Using SIESTA 5.4.2 with LDA+U, the electron affinity, minimum direct gap and ionisation energy were calculated for 8 films that contain oxygen, and the table below presents them side by side. The structures used here were not relaxed with the same method but had been relaxed beforehand with PBEsol.

| crystal | crystal structure | film | electron affinity (eV) | minimum direct gap (eV) | ionisation energy (eV) |
|---|---|---|---|---|---|
| Sr2HfTiO6(100) | I4/m | 8.4 Å | 2.930 | 3.261 | 6.18 |
| ZrTiO4(100) | I-4m2 | 3.9 Å | 3.503 | 4.033 | 7.28 |
| MgTiO3(11-20) | R-3 | 7.6 Å | 3.833 | 3.158 | 6.95 |
| HfTiO4(110) | Pmc2_1 | 7.1 Å | 3.910 | 3.793 | 7.70 |
| TiO2(10-11) | P3_121 | 3.9 Å | 4.517 | 3.032 | 7.55 |
| Cu2O(111) | Pn-3m | 7.3 Å | 4.550 | 0.932 | 5.48 |
| MgV2O6(110) | C2/m | 9.8 Å | 4.929 | 2.623 | 7.51 |
| TaVO5(010) | P2_1/m | 3.7 Å | 5.013 | 1.942 | 6.94 |

Crystals with a larger electron affinity tend to have a smaller minimum direct gap, although this is a tendency rather than a strict rule. ZrTiO4(100) and Sr2HfTiO6(100) run against this tendency. ZrTiO4(100) has the larger electron affinity (3.503 eV against 2.930 eV), while its minimum direct gap of 4.033 eV is larger than the 3.261 eV of Sr2HfTiO6(100).